**Results for crystals of three elements: maximum atomic spin moment, degree of spin polarisation near the Fermi level and density of states near the Fermi level**

We calculated the maximum atomic spin moment, degree of spin polarisation near the Fermi level and density of states near the Fermi level of 9 crystals of three elements with r2SCAN, using VASP 6.6.1, and collect the results here. We took the structures as relaxed with PBE and did not relax them again. The mean atomic mass is included for reference and follows from the formula, not from any calculation.

```
crystal   structure  max. spin moment of an atom (μB)  degree of spin polarisation (%)  mean atomic mass (u)  DOS within 0.2 eV of the Fermi level (states/eV per atom)
Gd2AgGe2     P4/mbm                              6.86                               19                   114                                                      0.375
Tb2BiO2      I4/mmm                              5.80                               78                   112                                                      0.545
MnFeNi2       I-4m2                              3.64                               36                    57                                                      0.446
MnGaGe       P4/nmm                              3.03                                7                    66                                                      0.502
LuFePt         Imma                              2.83                               29                   142                                                      0.550
Fe2Co7Pt       P3m1                              2.83                               68                    72                                                      0.828
GaFe3Bi        R-3m                              2.58                               25                    89                                                      0.513
Rb4VS4        P-43m                              1.08                              100                    58                                                      0.579
Co2SiGe      P2_1/m                              0.66                                3                    55                                                      0.290
```

There is a tendency for the degree of spin polarisation near the Fermi level and the density of states near the Fermi level to rise together, so a higher degree of spin polarisation near the Fermi level usually comes with a higher density of states near the Fermi level. Compare MnFeNi2 and GaFe3Bi. The degree of spin polarisation near the Fermi level is higher for MnFeNi2 (36 % against 25 %), but the density of states near the Fermi level of MnFeNi2 is lower (0.446 states/eV per atom against 0.513 states/eV per atom), contrary to the trend. Taking only the 3 crystals that contain germanium, the mean degree of spin polarisation near the Fermi level is 10 %. The remaining crystals average 56 %.